### Crystals of four elements: minimum optical phonon frequency and density

For 10 crystals of four elements, the minimum optical phonon frequency and density given below were obtained from MACE-MPA-0 calculations carried out in MACE 0.3.16. Unlike the other columns, the mean atomic mass is determined by the formula alone and was not calculated.

| crystal | structure | min. optical phonon at Γ (cm⁻¹) | mean atomic mass (u) | density (g/cm³) |
|---|---|---|---|---|
| Na4SiCO6 | C2 | −135 | 19.0 | 2.37 |
| Cs2InAuCl6 | Pmn2_1 | −66 | 79.0 | 3.92 |
| CsTiSeO | Pmm2 | 48 | 68.9 | 4.03 |
| ZnSi2GeN4 | I-4 | 118 | 31.3 | 4.49 |
| Sr2RuGeO6 | I4/m | 28 | 44.5 | 6.10 |
| ZrTiMoN3 | Imm2 | −98 | 46.2 | 7.16 |
| Ru2SnPb3O9 | P4/mmm | −82 | 72.4 | 9.07 |
| HfRuPb2O6 | I4mm | −107 | 79.0 | 9.66 |
| TaRuPb2O6 | P4/mmm | −64 | 79.2 | 9.79 |
| Fe2Co2Au3Pt | P4mm | 58 | 126.9 | 14.23 |

ZnSi2GeN4 and Na4SiCO6 mark the two ends of the minimum optical phonon frequency range, at 118 cm⁻¹ and −135 cm⁻¹ respectively. Within this set, the minimum optical phonon frequency gives no useful indication of the density. The 3 crystals that contain lead have a mean minimum optical phonon frequency of −84 cm⁻¹, compared with −7 cm⁻¹ for the others. The table reports imaginary phonon frequencies with a negative sign. Their presence indicates that the structure as given is not a stable one.